**Crystals that contain calcium: density, longitudinal speed of sound, Debye temperature and bulk modulus**

The following values of density, longitudinal speed of sound, Debye temperature and bulk modulus were calculated for 10 crystals that contain calcium with PBEsol, using the unnamed plane-wave code.

```
crystal	density (g/cm³)	longitudinal speed of sound (km/s)	elastic Debye temperature (K)	bulk modulus (GPa)
CaGeO3 (cubic perovskite)	5.11	8.4	750	191
BaCaSn2O6 (P4/mmm)	6.29	6.6	519	156
Ca3VS4 (Pm-3m)	3.04	6.5	469	68
Ca6SiGeN2 (Fm-3m)	2.86	6.4	451	61
Ca6SeS5 (P-62m)	2.87	6.2	419	59
CaRu2O6 (P-31m)	5.04	5.7	422	104
Ca6AuSiN2 (Fm-3m)	3.80	5.5	387	61
Ca2Ge (antifluorite)	2.82	5.0	315	37
Ca3VSe4 (Pm-3m)	4.34	5.0	339	57
Sr2CaGa3Ge3H3 (R3)	4.95	4.7	367	54
```

The bulk modulus is mostly higher where the Debye temperature is higher, though not in every case. Ca3VS4 and CaRu2O6 run against this tendency: Ca3VS4 has the higher Debye temperature (469 K against 422 K), yet its bulk modulus is lower (68 GPa against 104 GPa). For the 3 crystals that contain oxygen, the mean bulk modulus is 150 GPa. For the remaining crystals it is 57 GPa. The bulk modulus ranges from 37 GPa for Ca2Ge to 191 GPa for CaGeO3.